Density, mean nearest-neighbour distance and formation energy for a set of crystals that contain silicon

Here are 9 crystals that contain silicon with their density, mean nearest-neighbour distance and formation energy. None of these numbers were measured. They come from PET-MAD-S 1.6+D3(BJ) calculations run in UPET 0.3.1. One column needs no calculation. The mean atomic mass comes straight from the formula.

| crystal | structure | density (g/cm³) | mean nearest-neighbour distance (Å) | formation energy (eV/atom) | mean atomic mass (u) |
|---|---|---|---|---|---|
| SiH9C3Cl | P2_1/m | 1.20 | 1.22 | −0.3566 | 7.76 |
| Si2SeS3 | Cm | 2.51 | 2.16 | −0.7438 | 38.55 |
| ZrTiPt2Si2 | Pmn2_1 | 10.55 | 2.51 | −1.1727 | 97.57 |
| HfSi2N4 | Imma | 6.98 | 1.86 | −1.1700 | 41.53 |
| GeSiC2 | P-4m2 | 4.70 | 1.91 | −0.0142 | 31.18 |
| Si3N4 | P31c | 3.22 | 1.72 | −1.3600 | 20.04 |
| ZnSiN2 | P3m1 | 4.89 | 1.77 | −0.7325 | 30.37 |
| Si3N4 | I-43d | 3.51 | 1.74 | −1.2796 | 20.04 |
| SiGe5N8 | R-3m | 6.30 | 1.89 | −0.3291 | 35.95 |

The mean nearest-neighbour distance ranges from 1.22 Å for SiH9C3Cl up to 2.51 Å for ZrTiPt2Si2. The mean nearest-neighbour distance and the mean atomic mass tend to rise together. Where the mean nearest-neighbour distance is larger, the mean atomic mass is usually higher too. Not every crystal fits. GeSiC2 has a larger mean nearest-neighbour distance than HfSi2N4, 1.91 Å against 1.86 Å. Yet its mean atomic mass is lower, 31.18 u against 41.53 u.